The table below lists the formation energy, elastic constant C33, elastic constant C12 and elastic constant C13 of 9 crystals that contain magnesium, all calculated with PBEsol+D3(BJ) in SIESTA 5.4.2.

| crystal | formation energy (eV/atom) | C33 (GPa) | C12 (GPa) | C13 (GPa) |
|---|---|---|---|---|
| Mg2HgTe2Se (I-4m2) | −0.63 | 43.8 | 34.5 | 39.7 |
| Mg4CdSe3S2 (I-4m2) | −1.17 | 59.8 | 36.9 | 49.3 |
| MgZnSe2 (P3m1) | −0.84 | 93.9 | 45.5 | 38.9 |
| MgCd3Se2S2 (R3m) | −0.76 | 89.2 | 50.1 | 45.2 |
| MgHg3Se2S2 (R3m) | −0.52 | 81.8 | 53.9 | 47.9 |
| Ca2MgO3 (P-3m1) | −3.16 | 262.3 | 76.9 | 71.6 |
| MgGeN2 (R3m) | −0.65 | 304.3 | 95.4 | 59.7 |
| MgSnN2 (P3m1) | −0.54 | 196.9 | 96.8 | 73.8 |
| MgGeN2 (P3m1) | −0.66 | 282.2 | 98.8 | 67.5 |

Elastic constant C33 and elastic constant C12 tend to move together here. The crystals with a higher elastic constant C33 mostly show a higher elastic constant C12. MgZnSe2 and MgHg3Se2S2 go against this. MgZnSe2 has the higher elastic constant C33 of the two (93.9 GPa against 81.8 GPa), yet its elastic constant C12 is lower: 45.5 GPa against 53.9 GPa. MgGeN2 (P3m1) has the highest elastic constant C12 in the table at 98.8 GPa, and Mg2HgTe2Se the lowest at 34.5 GPa. Splitting the table: 5 crystals contain selenium, and their mean elastic constant C12 is 44.2 GPa, against 92.0 GPa for the remaining ones.